# Calculated density and lattice parameter a for crystals with the zinc-blende structure

This record gives calculated density and lattice parameter a for 8 crystals with the zinc-blende structure. The calculations were run in MACE with MACE-MPA-0+D3(BJ). The mean atomic mass column was taken from the formula, not from the calculations.

```
crystal	density (g/cm³)	mean atomic mass (u)	a (Å)
BN	3.490	12.4	3.6149
BP	3.079	20.9	4.4836
MgS	2.089	28.2	5.6377
GaN	6.093	41.9	4.5025
BeSe	4.255	44.0	5.1594
HfC	10.093	95.3	5.0049
CsBr	2.695	106.4	8.0649
HgS	7.404	116.3	5.9317
```

As a rule, where the mean atomic mass was higher, the lattice parameter a was larger too. The trend did not hold for HfC compared with MgS. Although HfC had the higher mean atomic mass (95.3 u versus 28.2 u), its lattice parameter a (5.0049 Å) was smaller than that of MgS (5.6377 Å). The upper end of the lattice parameter a range was 8.0649 Å, for CsBr. The lower end was 3.6149 Å, for BN.